Below are maximum shift of a host atom and outward shift of the neighbours of 14 hafnium vacancies in crystals that contain selenium. All values were calculated with PBE+D3(BJ) in VASP.

```
crystal     crystal structure                                                                  defect  max. shift of a host atom (Å)  mean outward shift of neighbours (Å)
HfTaSe4                 P-6m2                                            Hf vacancy, cell of 23 atoms                           1.83                                  0.12
ZrHf2Se3S3               P3m1                              Hf vacancy (site 1 of 2), cell of 35 atoms                           1.07                                  0.18
HfSe2               CdI2 type  Hf vacancy, +1.5% biaxial strain in the (0001) plane, cell of 26 atoms                           0.99                                  0.05
Hf3SeS5                    Cm                     Hf vacancy (next to 5 S and 1 Se), cell of 26 atoms                           0.63                                  0.07
HfPtSe3S                 P3m1                                            Hf vacancy, cell of 23 atoms                           0.62                                  0.06
HfPtSe2S2                  Pm                                            Hf vacancy, cell of 23 atoms                           0.47                                 −0.06
ZrHfTe2Se2               P2/m                                            Hf vacancy, cell of 23 atoms                           0.35                                  0.04
Hf2Te3Se                 P3m1                             Hf vacancy (next to 6 Te), cell of 23 atoms                           0.15                                 −0.13
HfTeSe                   P3m1                             Hf vacancy (next to 6 Se), cell of 35 atoms                           0.14                                 −0.01
HfSnSe3S                 P3m1                                            Hf vacancy, cell of 23 atoms                           0.14                                 −0.08
Hf3Se2S4                P-3m1                              Hf vacancy (next to 6 S), cell of 35 atoms                           0.09                                  0.00
HfSnSe4                 P-3m1                                            Hf vacancy, cell of 23 atoms                           0.09                                 −0.06
Zr2HfSe6                P-3m1                                            Hf vacancy, cell of 35 atoms                           0.08                                 −0.05
HfTiSe4                 P-3m1                                            Hf vacancy, cell of 23 atoms                           0.05                                 −0.04
```

Crystals with a larger outward shift of the neighbours mostly have a larger maximum shift of a host atom as well. Compare the Hf vacancy in HfTiSe4 and the Hf vacancy in Hf2Te3Se: the outward shift of the neighbours is larger for the Hf vacancy in HfTiSe4 (−0.04 Å, against −0.13 Å), but the maximum shift of a host atom is smaller (0.05 Å, against 0.15 Å). The Hf vacancy in Hf3Se2S4 is also an exception. Its outward shift of the neighbours is larger than that of the Hf vacancy in HfPtSe2S2 (0.00 Å against −0.06 Å), yet its maximum shift of a host atom is smaller (0.09 Å against 0.47 Å). Maximum shift of a host atom ranges from 0.05 Å for the Hf vacancy in HfTiSe4 to 1.83 Å for the Hf vacancy in HfTaSe4.